We calculated the formation energies of 11 crystals that contain tellurium with PBE+D3(BJ), using CP2K 2026.2, and the results are listed below. We list the mean atomic mass for reference. It is obtained from the formula alone.

```
crystal,structure,mean atomic mass (u),formation energy (eV/atom)
AgAuTe,Fddd,144.15,0.0789
Sb4TeSeS2I4,Pm,105.44,-0.4711
LaLuTe6,Amm2,134.94,-0.9594
GeSnSb4Te8,Cm,121.37,-0.1446
Bi2Te2Se,R-3m,150.43,-0.3186
Bi2Sb2Te3Se3,Pm,128.12,-0.2714
Zn5CdTe6,Amm2,100.41,-0.0650
Al4TeSe2S,P3m1,53.19,-0.5959
LaTe3,Cmcm,130.43,-1.1032
Bi2Sb2Te5Se,Pm,137.85,-0.2174
Sb4As4Te6Se5S,P-1,98.96,-0.1120
```

The formation energy ranges from −1.1032 eV/atom for LaTe3 up to 0.0789 eV/atom for AgAuTe. We do not see any clear link between mean atomic mass and formation energy for these crystals. Bi2Sb2Te3Se3 and LaTe3 almost match in mean atomic mass, at 128.12 u and 130.43 u, but differ clearly in formation energy, at −0.2714 eV/atom and −1.1032 eV/atom.